The table lists the formation energy and volume per atom of 14 crystals that contain palladium, calculated with PET-OMat-S in UPET 0.3.1.

```
crystal	formation energy (eV/atom)	volume per atom (Å³)
CoAgPdPt (Pmmm)	0.12	15.1
Co5Pd (Amm2)	0.04	11.7
Ni2PdPt (R-3m)	0.00	13.4
Mn2NiPd (I4/mmm)	-0.09	13.7
Fe2CoPdB2 (Pma2)	-0.15	9.7
Mn3NiPdPt (Pmm2)	-0.20	14.2
CoPdSiGe (P2_1)	-0.30	13.8
CaZn4Pd (Cmmm)	-0.42	17.8
ZrTiPdSi3 (Amm2)	-0.55	16.0
PdIrSi (P-62m)	-0.56	14.5
NiPd2IrSi4 (Pm)	-0.56	14.2
HfCoPdSi2 (Cmme)	-0.70	14.6
ThPdSn (half-Heusler)	-0.88	26.2
SrPdAs (P6_3/mmc)	-0.96	24.3
```

The largest volume per atom belongs to ThPdSn (26.2 Å³), the smallest volume per atom to Fe2CoPdB2 (9.7 Å³). The volume per atom mostly falls as the formation energy rises, being smaller in crystals whose formation energy is higher. CoAgPdPt and CoPdSiGe run against the tendency. CoAgPdPt has the higher formation energy, 0.12 eV/atom against −0.30 eV/atom, yet the larger volume per atom, 15.1 Å³ against 13.8 Å³. The volume per atom averages 13.0 Å³ among the 5 crystals that contain cobalt and 17.1 Å³ among the others.